Fermi velocity and density of states near the Fermi level across crystals of three elements

Using FLEUR MaX-R8.1 with PBE, the Fermi velocity and density of states near the Fermi level were calculated for 17 crystals of three elements, and the results are collected below. All calculations start from geometries previously relaxed with LDA.

\begin{tabular}{lrrr}
\hline
crystal & structure & mean Fermi velocity (×10⁵ m/s) & DOS within 0.2 eV of the Fermi level (states/eV per atom) \\
\hline
La2ScTi & Pmm2 & 1.7 & 1.519 \\
La2ScV & Pmm2 & 2.3 & 1.196 \\
TiTaW2 & Cmm2 & 3.8 & 1.085 \\
TaVSi2 & Pmmm & 5.3 & 0.570 \\
CrWB2 & Amm2 & 4.3 & 0.548 \\
MnCrAl2 & Heusler & 3.8 & 0.535 \\
Ru2SbS & Pmm2 & 3.6 & 0.531 \\
CdSiSb2 & P3m1 & 4.1 & 0.426 \\
ZrHfSi2 & Pmmm & 4.5 & 0.425 \\
TaNbC2 & P-6m2 & 6.4 & 0.413 \\
Hf2BC & R-3m & 6.0 & 0.377 \\
TaWC2 & R-3m & 7.7 & 0.364 \\
Au2BrCl & R-3m & 4.1 & 0.323 \\
Hf2PC & R-3m & 7.0 & 0.294 \\
CdHgS2 & R-3m & 4.1 & 0.262 \\
Hf2CN & R-3m & 9.2 & 0.221 \\
Si2CN & R-3m & 11.1 & 0.154 \\
\hline
\end{tabular}

In terms of density of states near the Fermi level, La2ScTi (1.519 states/eV per atom) and Si2CN (0.154 states/eV per atom) mark the two ends of the range. Crystals with a higher density of states near the Fermi level tend to have a lower Fermi velocity.

The tendency does not hold for TaNbC2 and CdHgS2. Although TaNbC2 has a higher density of states near the Fermi level (0.413 states/eV per atom, against 0.262 states/eV per atom for CdHgS2), its Fermi velocity of 6.4 ×10⁵ m/s is higher than the 4.1 ×10⁵ m/s of CdHgS2. For the 6 crystals that contain carbon, the density of states near the Fermi level averages 0.304 states/eV per atom. The remaining crystals average 0.675 states/eV per atom.